The following 8 crystals that contain tungsten were calculated with r2SCAN in the unnamed code, and the table gives their formation energy and product of resistivity and mean free path.

| crystal | formation energy (eV/atom) | resistivity × mean free path (×10⁻¹⁶ Ω m²) |
|---|---|---|
| TaWC2 (P3m1) | 0.1959 | 11.4 |
| WMo (CsCl type) | −0.0112 | 7.5 |
| WMoC (I-4m2) | −0.0574 | 12.5 |
| TaW (Fd-3m) | −0.0650 | 6.4 |
| IrRuWMo (Pmmm) | −0.1349 | 6.0 |
| TiIrRuW (P4mm) | −0.2263 | 9.9 |
| TaWCN (Pmm2) | −0.7487 | 75.9 |
| TiWN (Pmn2_1) | −0.9079 | 10.8 |

Sorting the crystals by formation energy gives no systematic ordering of the product of resistivity and mean free path. Averaged over the 3 crystals that contain carbon, the product of resistivity and mean free path is 33.3 ×10⁻¹⁶ Ω m², against 8.1 ×10⁻¹⁶ Ω m² for the remaining crystals.